### Computed values of substitution energy and change in volume per atom for sodium-doped crystals

The table below lists the substitution energy and change in volume per atom of 11 sodium-doped crystals, calculated with PBEsol in the unnamed code.

| crystal | crystal structure | defect | substitution energy (eV) | change in volume (%) |
|---|---|---|---|---|
| LaAlO3 | R-3c | Na-doped, cell of 40 atoms | 8.11 | −0.7 |
| AlN | wurtzite | Na-doped, cell of 48 atoms | 7.27 | 1.9 |
| CaAl2O4 | P2_1/m | Na-doped, cell of 28 atoms | 4.86 | 0.2 |
| ZrV2 | I4_1/amd | Na-doped, +2.4% biaxial strain in the (001) plane, cell of 24 atoms | 2.98 | 2.2 |
| HfTi4N5 | R-3m | Na-doped, cell of 40 atoms | 2.16 | −0.4 |
| MgIn2S4 | spinel | Na-doped, cell of 28 atoms | 2.15 | 1.6 |
| CaMgZn4As4 | P2/m | Na-doped, cell of 40 atoms | 1.72 | −0.3 |
| ZrHfSn | P-62m | Na-doped, cell of 27 atoms | 1.57 | 0.2 |
| BiFeO3 | R3c | Na-doped, cell of 40 atoms | 0.02 | 0.7 |
| InCdAgSe3 | Cm | Na-doped, cell of 36 atoms | −0.09 | 0.2 |
| Ag3SO4F | P-43m | Na-doped, cell of 36 atoms | −3.63 | −0.5 |

No clear relation between the change in volume per atom and the substitution energy is apparent in this table.

The defects are neutral, and their energies refer to atoms exchanged with the pure elements.